# Computed maximum gap near the Fermi level, change in volume per atom and distance to the site's neighbours for a set of point defects in crystals that contain aluminium

The table below lists the maximum gap near the Fermi level, change in volume per atom and distance to the site's neighbours of 10 point defects in crystals that contain aluminium. All values were calculated with PBEsol in VASP 6.6.1.

```
crystal,crystal structure,defect,max. gap near the Fermi level (eV),change in volume (%),mean distance to neighbours (Å)
Al4GaP5,I-4,"Si-doped, cell of 30 atoms",1.2,0.881,2.42
AlAs,zinc blende,"Be-doped, cell of 32 atoms",1.3,-1.754,2.28
ScAlIn2O6,P-6m2,"Cl-doped, cell of 30 atoms",1.8,4.941,2.24
Al2GaInN4,I-4,"As-doped, cell of 32 atoms",1.1,1.835,2.07
HgAl2Se4,C2,"25% Sn, +3% biaxial strain in the (110) plane",0.6,2.409,2.70
ScAlN2,C2/m,"Ge-doped, cell of 32 atoms",0.2,6.848,2.40
AlInAsP,R3m,"Mg-doped, −1.5% biaxial strain in the (0001) plane, cell of 28 atoms",0.8,0.417,2.52
ScAl5N6,C2/m,"P-doped, cell of 36 atoms",2.1,5.149,2.27
AlInCdO4,R3m,"N-doped, cell of 28 atoms",0.2,0.289,1.90
ScAlIn2N4,Pm,6.25% O,0.8,0.587,2.14
```

Knowing the change in volume per atom of a crystal in this set says little about its maximum gap near the Fermi level.